Computed longitudinal speed of sound and density for a set of crystals of three elements

This table reports calculated longitudinal speed of sound and density for 9 crystals of three elements. All values come from PET-MAD-S 1.6 calculations performed in UPET.

```json
[
  {"crystal": "Nb2MoN3 (Cmcm)", "longitudinal speed of sound (km/s)": 7.442, "density (g/cm³)": 8.54},
  {"crystal": "AlAuSn2 (P-3m1)", "longitudinal speed of sound (km/s)": 3.467, "density (g/cm³)": 8.31},
  {"crystal": "MoSiGe (Fdd2)", "longitudinal speed of sound (km/s)": 6.632, "density (g/cm³)": 7.72},
  {"crystal": "YInPd (half-Heusler)", "longitudinal speed of sound (km/s)": 3.760, "density (g/cm³)": 7.00},
  {"crystal": "KTaO3 (cubic perovskite)", "longitudinal speed of sound (km/s)": 6.963, "density (g/cm³)": 6.99},
  {"crystal": "In2CS (R-3m)", "longitudinal speed of sound (km/s)": 5.182, "density (g/cm³)": 6.76},
  {"crystal": "Al2InN3 (Immm)", "longitudinal speed of sound (km/s)": 8.497, "density (g/cm³)": 5.98},
  {"crystal": "Cd2SeS (P-4m2)", "longitudinal speed of sound (km/s)": 3.796, "density (g/cm³)": 5.16},
  {"crystal": "CaCuAs (I4_1md)", "longitudinal speed of sound (km/s)": 4.760, "density (g/cm³)": 4.89}
]
```

For the crystals listed, longitudinal speed of sound and density appear to be unrelated, at least in any clear way. Among the crystals in the table, Nb2MoN3 has the highest density, at 8.54 g/cm³, and CaCuAs has the lowest density, at 4.89 g/cm³.